**Minimum direct gaps across crystals that contain sodium**

The table below lists the minimum direct gaps of 11 crystals that contain sodium, calculated with HSE06@PBE in GPAW. The crystal structures used here had been relaxed beforehand with r2SCAN. Only the mean atomic mass stands apart from the calculated values, because it is determined by the formula.

```
crystal     structure  minimum direct gap (eV)  mean atomic mass (u)
NaBiF4           R-3m                    6.008                 51.33
NaNbO3         P4/mbm                    3.948                 32.78
NaLiO2       P6_3/mmc                    4.428                 15.48
NaCdBO3          C2/c                    3.805                 32.37
Na3NbO8         I-42m                    5.081                 24.16
NaSbO3           Cmcm                    2.519                 38.55
CsNaSe   half-Heusler                    2.728                 78.29
NaTaO3          Fd-3m                    4.627                 50.39
NaNbO3           Cmcm                    3.642                 32.78
NaI         rock salt                    4.571                 74.95
NaSbS2           C2/m                    0.772                 52.22
```

In the table, NaBiF4 has the largest minimum direct gap and NaSbS2 the smallest, with values of 6.008 eV and 0.772 eV respectively. Comparing the minimum direct gap with the mean atomic mass, we find no clear pattern connecting the two for these crystals.